# Table: lattice parameter b, volume per atom and lattice parameter c of crystals of space group Pm that contain silicon

Below are 7 crystals of space group Pm that contain silicon. For each one, the table gives lattice parameter b, volume per atom and lattice parameter c. The values come from TPSS calculations in VASP.

\begin{tabular}{lrrr}
\hline
crystal & b (Å) & volume per atom (Å³) & c (Å) \\
\hline
CoNi2PtSi4 & 3.3437 & 12.570 & 5.776 \\
CoPtIr2Si4 & 3.3323 & 13.788 & 6.123 \\
NiPd3Si2Ge2 & 3.4366 & 14.764 & 6.123 \\
ZrTi2NiSi4 & 3.7147 & 15.200 & 6.717 \\
Ti2PdPtSi4 & 3.7730 & 15.255 & 6.060 \\
HfTiSiGe & 3.7906 & 16.468 & 7.601 \\
ZrHfSiGe & 3.7900 & 17.740 & 7.514 \\
\hline
\end{tabular}

As a rule, a larger volume per atom comes with a larger lattice parameter b. The rule is not strict. Compare CoPtIr2Si4 with CoNi2PtSi4. CoPtIr2Si4 has the larger volume per atom: 13.788 Å³ against 12.570 Å³. Its lattice parameter b is smaller, though: 3.3323 Å against 3.3437 Å.